Below you will find 13 crystals that contain phosphorus, each with its bulk modulus and volume per atom. These numbers were calculated, not measured: the method is PET-MAD-S 1.6, and the program is UPET. Keep in mind that calculations like these don't tell us whether all of these crystals can actually be made. Some of them exist only on paper.

| crystal | structure | bulk modulus (GPa) | volume per atom (Å³) |
|---|---|---|---|
| SrCaPI | P4/mmm | 41 | 31.2 |
| In4Sb2AsP | P222_1 | 51 | 30.8 |
| Hg2GeSnSb3P | P1 | 47 | 30.7 |
| Y4P2S3 | P-43m | 54 | 29.6 |
| Al2In8Sb3AsP6 | Pm | 58 | 27.4 |
| Al2InSbP2 | P3m1 | 64 | 25.0 |
| Cd2Ge2As3P | C2 | 64 | 24.5 |
| Zn2HgSn3P6 | P-4m2 | 66 | 23.6 |
| AlGa2In3P6 | P3m1 | 72 | 23.0 |
| Al4As3P | R3m | 71 | 22.3 |
| Al3GaIn2P6 | Cm | 75 | 22.1 |
| GaAuAsP | R3m | 76 | 22.0 |
| Sc2In2P3F3 | C2 | 52 | 20.4 |

Crystals with a higher bulk modulus mostly have a smaller volume per atom. Zn2HgSn3P6 and Sc2In2P3F3 go against this. With 66 GPa, Zn2HgSn3P6 has the higher bulk modulus (for Sc2In2P3F3 it is 52 GPa), but the volume per atom of Zn2HgSn3P6, 23.6 Å³, is larger than that of Sc2In2P3F3, 20.4 Å³.